Below are the band gap, ionisation energy and mean nearest-neighbour distance of 17 films that contain aluminium. None of these numbers comes from experiment. They were all calculated in VASP at the PBE level.

| crystal | crystal structure | film | band gap (eV) | ionisation energy (eV) | mean nearest-neighbour distance (Å) |
|---|---|---|---|---|---|
| GaAlN2(11-20) | R3m | 4.7 Å | 1.302 | 5.330 | 1.8462 |
| LiAlO2(11-20) | R-3m | 5.7 Å | 3.505 | 5.983 | 1.8532 |
| ScAl2Ga3N6(10-10) | P31m | 9.8 Å | 2.176 | 5.926 | 1.8913 |
| LuAlO3(11-20) | R3c | 10.5 Å | 3.707 | 6.284 | 1.9273 |
| GaAl3N4(11-20) | R-3m | 7.3 Å | 0.203 | 4.557 | 1.9750 |
| AlInSbN3(100) | – | 10 Å, Sb at the surface | 1.854 | 4.969 | 1.9841 |
| AlGaPN(11-20) | R3m | 7.1 Å | 0.973 | 5.404 | 1.9903 |
| AlIn5N6(10-10) | P31m | 10.5 Å | 0.558 | 5.313 | 2.0412 |
| Al5P4N(100) | Imm2 | 7.5 Å | 1.505 | 5.649 | 2.1564 |
| AlGa2As2N(100) | I-4m2 | 3.8 Å | 0.410 | 4.857 | 2.1659 |
| Al4GaP5(100) | I-4 | 4.4 Å | 0.759 | 5.755 | 2.3093 |
| Al5AsP4(11-20) | R3m | 3.9 Å | 2.211 | 5.951 | 2.3167 |
| Al3AsP2(100) | Pmn2_1 | 9.9 Å | 0.970 | 5.578 | 2.3743 |
| Al4SbAsP2(010) | Cm | 6.1 Å | 0.213 | 5.257 | 2.4125 |
| AlGa2As3(100) | Imm2 | 10.2 Å | 0.839 | 5.051 | 2.4696 |
| AlInSbP(11-20) | R3m | 6.4 Å | 0.202 | 4.953 | 2.5246 |
| AlGaIn2Sb4(11-20) | R3m | 11.4 Å | 0.551 | 4.604 | 2.7459 |

Start with the extremes. LuAlO3(11-20) has the highest ionisation energy in the table, at 6.284 eV. GaAl3N4(11-20) has the lowest, at 4.557 eV. There is a trend here. As the band gap goes up, the ionisation energy tends to go up too. Expect some exceptions. The trend does not hold for every pair. Compare AlInSbN3(100) with Al4GaP5(100). The band gap of AlInSbN3(100) is 1.854 eV, that of Al4GaP5(100) is 0.759 eV. But the ionisation energy of AlInSbN3(100) is lower, at 4.969 eV against 5.755 eV. Compare two groups. Group one: the 4 crystals that contain antimony, with a mean ionisation energy of 4.946 eV. Group two: the rest, with 5.511 eV.